### Computed distance to the site's neighbours, maximum gap near the Fermi level and change in volume per atom of selected point defects in crystals that contain tin

The following 15 point defects in crystals that contain tin were calculated with PBEsol, using VASP. For each crystal the table shows the distance to the site's neighbours, maximum gap near the Fermi level and change in volume per atom.

```
crystal     crystal structure                                          defect  mean distance to neighbours (Å)  max. gap near the Fermi level (eV)  change in volume (%)
Ba3Hf2SnO9             P4/mmm                      Sr-doped, cell of 30 atoms                           2.9015                                2.74                −0.625
Cs2SnI6                 Fm-3m                      Ga-doped, cell of 36 atoms                           2.7774                                0.40                −1.837
SnS2                 I4_1/amd                      Cl-doped, cell of 24 atoms                           2.7621                                0.99                 0.340
ZnSnP2                  I-42d                      Sb-doped, cell of 32 atoms                           2.6026                                0.32                 0.655
SiSn              zinc blende                      Ge-doped, cell of 32 atoms                           2.4414                                0.31                −1.453
TiSn3S8                  R-3m                      Al-doped, cell of 24 atoms                           2.4297                                0.31                −3.042
Mg2SiSnN4                 I-4                                         6.25% S                           2.1932                                1.70                 4.376
MgZnSn2O6                  R3                      In-doped, cell of 40 atoms                           2.1810                                1.85                 0.080
SiGe4SnN8                C2/m                      Sb-doped, cell of 28 atoms                           2.0872                                0.43                 3.675
SiGe2Sn3N8               C2/m                      Ga-doped, cell of 28 atoms                           2.0609                                1.23                −1.937
HfSiSn2O8                Cmm2                      Ga-doped, cell of 48 atoms                           2.0296                                2.14                −0.914
RbKSn2O3                 R-3m  25% Sb, +1% biaxial strain in the (0001) plane                           2.0221                                0.77                −1.376
Si5SnC6                    Cm                                         8.33% B                           2.0078                                1.56                 1.542
WSnO5                  Pmc2_1                      Al-doped, cell of 28 atoms                           1.9322                                0.63                −1.532
SnSiO4                 C222_1                       N-doped, cell of 24 atoms                           1.7650                                1.64                −4.462
```

The change in volume per atom ranges from −4.462 % for N-doped SnSiO4 to 4.376 % for Mg2SiSnN4 with 6.25% S. The maximum gap near the Fermi level and the change in volume per atom do not appear to be related in any clear way for these crystals. If we separate out the 3 crystals that contain nitrogen, their mean change in volume per atom comes to 2.038 %, against −1.052 % for the rest.